# The formation energy and net spin moment per atom of crystals of space group Pm that contain palladium

For this report I calculated the formation energy and net spin moment per atom of 14 crystals of space group Pm that contain palladium with PBEsol, using VASP, and the results are collected in the table. I added the mean atomic mass for comparison. It is taken from the formula and is not an output of the calculations.

```
crystal      formation energy (eV/atom)  mean atomic mass (u)  net moment per atom (μB)
CoPd4PtGe3                      -0.3950                 99.73                     0.143
V2Pd3PtGe2                      -0.3244                 95.19                     0.280
FeCo2Pd5                         0.0131                 88.23                     1.031
MnCo2Pd5                         0.0065                 88.11                     1.125
CoPd4PtSi3                      -0.6054                 84.88                     0.085
FeCo2NiPd4                       0.0440                 82.26                     1.059
Fe2Ni4PdPt                      -0.0902                 81.00                     1.149
Co10NiPd5                        0.0552                 73.76                     1.260
MnFe9PdPt                        0.0668                 71.59                     2.095
MnFe2Ni6Pd3                     -0.0668                 69.84                     1.180
Co6NiPd                          0.0609                 64.84                     1.361
MnFe3NiPd                        0.1074                 64.60                     1.537
Fe3Co2Ni6Pd                     -0.0143                 62.00                     1.253
FePd3B4                         -0.1444                 52.29                     0.118
```

Crystals with a larger net spin moment per atom mostly have a higher formation energy as well, though this is a tendency and not a strict rule. I noticed at least one case that does not fit. With 1.149 μB, the net spin moment per atom of Fe2Ni4PdPt is larger than the 1.031 μB of FeCo2Pd5, but the formation energy of Fe2Ni4PdPt is lower, at -0.0902 eV/atom against 0.0131 eV/atom. Averaged over the 5 crystals that contain platinum, the formation energy is -0.2696 eV/atom. For the remaining crystals the average is 0.0068 eV/atom.

Whether all of these crystals can be made is not something calculations of this kind can show, and some are known only on paper.